Values: maximum zone-centre phonon frequency without LO shift, static permittivity and refractive index of 10 crystals that contain gallium, obtained from PBE calculations run in VASP. The mean atomic mass is not a calculated result but follows from the formula.

\begin{tabular}{lrrrrr}
\hline
crystal & structure & max. phonon at Γ, no LO shift (cm⁻¹) & mean atomic mass (u) & static relative permittivity & long-wavelength refractive index \\
\hline
AlGaInP3 & Cm & 412.3 & 50.74 & 12.58 & 3.145 \\
Al3GaAs2P2 & Pmm2 & 432.0 & 45.31 & 11.75 & 3.088 \\
ScAlGaN3 & P3m1 & 684.9 & 30.61 & 43.91 & 2.838 \\
Al2GaInN4 & P-42m & 653.1 & 36.82 & 10.39 & 2.399 \\
Al2GaB2N5 & R3m & 1131.6 & 21.53 & 11.23 & 2.247 \\
Al5GaN6 & R3 & 703.0 & 24.06 & 9.04 & 2.177 \\
GaInO3 & P6\_3/mmc & 624.1 & 46.51 & 13.26 & 2.158 \\
MgGa4CdO8 & F-43m & 708.1 & 38.83 & 11.44 & 2.034 \\
GaSbO4 & P3\_121 & 824.1 & 42.58 & 7.01 & 1.858 \\
GaPO4 & P3\_121 & 1133.3 & 27.45 & 5.84 & 1.636 \\
\hline
\end{tabular}

The maximum zone-centre phonon frequency without LO shift is highest for GaPO4, at 1133.3 cm⁻¹, and lowest for AlGaInP3, at 412.3 cm⁻¹. Broadly, refractive index and maximum zone-centre phonon frequency without LO shift run opposite, so a higher refractive index usually means a lower maximum zone-centre phonon frequency without LO shift. ScAlGaN3 goes against this: its refractive index is higher than that of GaInO3 (2.838 against 2.158), yet its maximum zone-centre phonon frequency without LO shift is higher (684.9 cm⁻¹ against 624.1 cm⁻¹). Mean maximum zone-centre phonon frequency without LO shift: 563.2 cm⁻¹ for the 3 crystals that contain indium, 802.4 cm⁻¹ for the rest.